Listed below are ionisation energy and minimum direct gap for 6 films that contain potassium. None of the values is measured, since all come from HSEsol calculations in the unnamed plane-wave code. The atomic positions and cell shapes had been optimised with PBE in advance.

| crystal | crystal structure | film | ionisation energy (eV) | minimum direct gap (eV) |
|---|---|---|---|---|
| KAlClF3(100) | – | 7 Å, Cl at the surface | 8.8 | 6.53 |
| CsKPtBr3Cl3(11-20) | R3m | 7.5 Å | 7.5 | 3.02 |
| KAlBrF3(100) | – | 7 Å, Br at the surface | 7.9 | 5.69 |
| KAlHF3(100) | – | 7 Å, H at the surface | 8.1 | 7.34 |
| KAlF4(100) | – | 7 Å, F at the surface | 10.7 | 8.51 |
| KLaHf2O6(100) | Imm2 | 5.9 Å | 6.3 | 5.04 |

KAlF4(100) shows the largest minimum direct gap in the table, with 8.51 eV. CsKPtBr3Cl3(11-20) lies at the other end, with 3.02 eV. In most cases, a higher ionisation energy goes with a larger minimum direct gap. KAlClF3(100) runs against this tendency when compared with KAlHF3(100). Its ionisation energy is higher, with 8.8 eV as opposed to 8.1 eV. Its minimum direct gap, however, is smaller, with 6.53 eV as opposed to 7.34 eV.